## Crystals that contain hafnium: formation energies

Table entries give the formation energies for 13 crystals that contain hafnium. These values come from PBEsol calculations carried out in GPAW 26.7.0. The mean atomic mass is determined by the formula and does not depend on the calculations.

| crystal | structure | formation energy (eV/atom) | mean atomic mass (u) |
|---|---|---|---|
| Hf3Ti3Al6C10 | P-3m1 | -0.5454 | 44 |
| Sr2HfTiO6 | P4/mmm | -3.2877 | 50 |
| Sr2ZrHfO6 | Pmna | -3.3999 | 54 |
| SrHfTaNbO8 | Cm | -3.0105 | 56 |
| Zr2HfNbS8 | C222 | -1.3282 | 59 |
| Zr3Hf2TiN6 | P3m1 | -1.9136 | 64 |
| HfTiSi2 | Pmm2 | -0.5583 | 71 |
| SrHf2PbO6 | P4/mmm | -2.9485 | 75 |
| Hf2SeN2 | P-3m1 | -1.7206 | 93 |
| Hf8Al3Ge | P422 | -0.3826 | 132 |
| HfSnTe4 | P-4m2 | -0.2727 | 135 |
| HfAuGe | I4/mmm | -0.5024 | 149 |
| Hf6Ga2Re | P-62m | -0.2984 | 155 |

The formation energy ranges from -3.3999 eV/atom for Sr2ZrHfO6 to -0.2727 eV/atom for HfSnTe4. The mean atomic mass and the formation energy tend to increase together. The tendency does not hold for SrHf2PbO6 and Hf3Ti3Al6C10: SrHf2PbO6 has the higher mean atomic mass, 75 u against 44 u, but a lower formation energy, -2.9485 eV/atom against -0.5454 eV/atom. The mean formation energy is -3.1616 eV/atom for the 4 crystals that contain strontium. It is -0.8358 eV/atom for all other crystals in the table.